## Computed gap between filled and empty levels and maximum atomic spin moment of selected nitrogen-doped crystals

For 15 nitrogen-doped crystals, the gap between filled and empty levels and maximum atomic spin moment were calculated in SIESTA with PBEsol. The results are tabulated here. Geometries come from an earlier relaxation with PBE.

\begin{tabular}{lrrrr}
\hline
crystal & crystal structure & defect & gap between filled and empty levels (eV) & max. spin moment of an atom (μB) \\
\hline
MgZnO2 & P3m1 & N-doped, cell of 48 atoms & 0.0 & 0.649 \\
Mg2Zn3O5 & C2/m & N-doped, cell of 30 atoms & 0.0 & 0.329 \\
La5YO9 & R3 & N-doped, cell of 30 atoms & 0.0 & 0.552 \\
InGaZnO4 & R3m & N-doped, cell of 28 atoms & 0.0 & 0.482 \\
Mg5ZnO6 & C2/m & N-doped, cell of 24 atoms & 0.0 & 0.602 \\
ZrHf3O8 & Pmm2 & N-doped, cell of 24 atoms & 0.2 & 0.529 \\
ZrO2 & P2\_1/c & N-doped, cell of 24 atoms & 0.3 & 0.618 \\
TiO2 & Pnma & N-doped, cell of 24 atoms & 0.4 & 0.696 \\
HfTi2GeO8 & P2/m & N-doped, cell of 24 atoms & 0.4 & 0.691 \\
ZnSnO3 & R32 & N-doped, cell of 40 atoms & 0.4 & 0.699 \\
Ta2O5 & Cmmm & N-doped, cell of 28 atoms & 0.5 & 0.748 \\
ZnBe3O4 & Amm2 & N-doped, cell of 32 atoms & 0.6 & 0.741 \\
YNbO4 & P2/c & N-doped, cell of 24 atoms & 0.7 & 0.593 \\
SnSiO4 & C222\_1 & N-doped, cell of 24 atoms & 0.9 & 0.769 \\
ZnSiO3 & C2/m & N-doped, cell of 30 atoms & 1.2 & 0.706 \\
\hline
\end{tabular}

In most cases, the maximum atomic spin moment is larger where the gap between filled and empty levels is larger. N-doped YNbO4 has a larger gap between filled and empty levels than N-doped TiO2 (0.7 eV against 0.4 eV). Its maximum atomic spin moment is nevertheless smaller: 0.593 μB against 0.696 μB.